### Table of band gap, electron affinity and ionisation energy for films that contain indium

This entry covers 10 films that contain indium. Their band gap, electron affinity and ionisation energy were calculated with PBEsol, using the unnamed plane-wave code.

| crystal | crystal structure | film | band gap (eV) | electron affinity (eV) | ionisation energy (eV) |
|---|---|---|---|---|---|
| YSc2InN4(100) | I-4m2 | 6.9 Å | 0.87 | 2.9 | 3.763 |
| AlGaIn3Sb5(11-20) | R3m | 9.0 Å | 0.70 | 3.9 | 4.649 |
| In5As4P(100) | I-4 | 4.8 Å | 0.33 | 4.3 | 4.665 |
| GaIn2Sb3(11-20) | P3m1 | 4.5 Å | 1.03 | 3.8 | 4.840 |
| AlIn2SbP2(100) | Imm2 | 10.5 Å | 0.64 | 4.3 | 4.925 |
| AlIn4Sb2P3(010) | R3m | 8.6 Å | 1.01 | 4.0 | 4.996 |
| AlGa2In2As5(11-20) | R3m | 8.2 Å | 1.04 | 4.0 | 5.052 |
| Al2InAs2P(100) | I-4m2 | 4.1 Å | 1.54 | 3.8 | 5.305 |
| Al3In2P5(100) | Imm2 | 8.0 Å | 1.45 | 4.2 | 5.610 |
| In2Ge2O7(110) | C2/m | 5.2 Å | 1.71 | 5.7 | 7.460 |

The band gap is largest for In2Ge2O7(110), with 1.71 eV. It is smallest for In5As4P(100), with 0.33 eV. Where the band gap is larger, the ionisation energy is mostly higher too. YSc2InN4(100) and In5As4P(100) do not fit the tendency. The band gap is 0.87 eV for YSc2InN4(100) and 0.33 eV for In5As4P(100). The ionisation energy is 3.763 eV for YSc2InN4(100) and 4.665 eV for In5As4P(100), so the ionisation energy of YSc2InN4(100) is lower.